### Calculated longitudinal speed of sound, mean nearest-neighbour distance and shear modulus for crystals that contain cadmium

In this exercise we look at 13 crystals that contain cadmium. Their longitudinal speed of sound, mean nearest-neighbour distance and shear modulus were calculated with PBEsol, using VASP, and are listed in the table.

| crystal | longitudinal speed of sound (km/s) | mean nearest-neighbour distance (Å) | shear modulus (GPa) |
|---|---|---|---|
| Mg2ZnCdTe4 (P3m1) | 3.497 | 2.73 | 13.52 |
| MgCdSe2 (Pmc2_1) | 3.926 | 2.59 | 14.59 |
| InCd2CuSe4 (I-42m) | 3.779 | 2.49 | 18.39 |
| Zn3CdHgSe5 (Imm2) | 3.826 | 2.49 | 21.59 |
| BeCd2SeS2 (Imm2) | 4.554 | 2.26 | 24.89 |
| Cd3HgSe2S2 (Pmm2) | 3.627 | 2.57 | 15.92 |
| ZnCd2Te2Se (I-4m2) | 3.507 | 2.65 | 17.21 |
| BeCd2Te2Se (P3m1) | 3.347 | 2.57 | 12.12 |
| Cs2CdPbF6 (Fm-3m) | 3.730 | 2.46 | 20.48 |
| Zn3CdS4 (P3m1) | 4.977 | 2.34 | 27.68 |
| BeCd3Te4 (P-43m) | 3.460 | 2.60 | 17.79 |
| Ca4ZnCdN4 (Cmmm) | 6.045 | 2.12 | 46.53 |
| Lu2CdS4 (spinel) | 4.217 | 2.56 | 24.51 |

- In most cases, a crystal with a higher shear modulus has a smaller mean nearest-neighbour distance.
- Compare ZnCd2Te2Se with BeCd2Te2Se. The shear modulus of ZnCd2Te2Se is higher (17.21 GPa against 12.12 GPa), while its mean nearest-neighbour distance is larger (2.65 Å against 2.57 Å).
- At the top of the range of mean nearest-neighbour distance is Mg2ZnCdTe4 with 2.73 Å. At the bottom is Ca4ZnCdN4 with 2.12 Å.